Calculated values of the density of states near the Fermi level and work function for 11 films with (111) faces are collected in the table. The calculations used LDA in Quantum ESPRESSO.

| crystal | crystal structure | film | DOS within 0.2 eV of the Fermi level (states/eV per atom) | work function (eV) |
|---|---|---|---|---|
| Ni(111) | – | 14 Å, Ni at the surface | 1.7 | 5.49 |
| Nb(111) | bcc | 6.6 Å | 1.0 | 3.88 |
| InPd3(111) | Cu3Au type | 6.8 Å | 0.8 | 5.08 |
| Al9Co5Sb6(111) | – | 11 Å, Sb at the surface | 0.6 | 3.91 |
| Au3Pt2(111) | – | 12 Å, Pt at the surface | 0.5 | 6.18 |
| Al9Co5Ag6(111) | – | 11 Å, Ag at the surface | 0.5 | 5.15 |
| Al3Co(111) | – | 11 Å, Al at the surface | 0.5 | 4.45 |
| Al(111) | fcc | 16.2 Å | 0.4 | 4.21 |
| LiCd(111) | Fd-3m | 11.2 Å | 0.3 | 3.23 |
| Au(111) | fcc | 11.7 Å | 0.3 | 5.65 |
| Ag3Hg(111) | Cu3Au type | 7.1 Å | 0.3 | 4.80 |

In this table, no clear link between the density of states near the Fermi level and the work function can be seen.